Table of mean nearest-neighbour distance, effective electron mass, effective hole mass and band gap for crystals that contain germanium

Values of mean nearest-neighbour distance, effective electron mass, effective hole mass and band gap are given for 10 crystals that contain germanium. All were calculated with r2SCAN in VASP.

| crystal | mean nearest-neighbour distance (Å) | electron mass (mₑ) | hole mass (mₑ) | band gap (eV) |
|---|---|---|---|---|
| GeO2 (P4_12_12) | 1.75 | 0.44 | 2.63 | 4.135 |
| Zr2SiGeO8 (Pmmm) | 1.92 | 0.43 | 2.46 | 1.940 |
| Mg2SiGeN4 (P2_1) | 1.85 | 0.32 | 1.61 | 4.061 |
| Hf3Ge3N8 (P-6) | 1.90 | 0.33 | 1.37 | 2.042 |
| Ge3Sn3N8 (R-3m) | 1.98 | 0.16 | 0.70 | 0.912 |
| GeTe2 (P4_12_12) | 2.59 | 0.52 | 0.39 | 0.616 |
| Ge2Bi2Se5 (Cm) | 2.65 | 0.17 | 0.38 | 0.475 |
| Ge5SnC6 (Cm) | 1.99 | 0.32 | 0.35 | 1.663 |
| GeSnTeS (R3m) | 2.76 | 0.23 | 0.31 | 0.554 |
| CsGeIBr2 (P4/mmm) | 3.05 | 0.09 | 0.06 | 0.551 |

The largest effective hole mass in the table belongs to GeO2 (2.63 mₑ), the smallest effective hole mass to CsGeIBr2 (0.06 mₑ). The table shows a tendency for the mean nearest-neighbour distance to be smaller in crystals whose effective hole mass is larger. An exception is Zr2SiGeO8: its effective hole mass is larger than that of Mg2SiGeN4 (2.46 mₑ against 1.61 mₑ), but its mean nearest-neighbour distance is larger (1.92 Å against 1.85 Å). Averaged over the 3 crystals that contain tin, the effective hole mass is 0.45 mₑ. Over the others it is 1.27 mₑ.

Some of these crystals exist only on paper, and calculations of this kind do not show which of them can be made.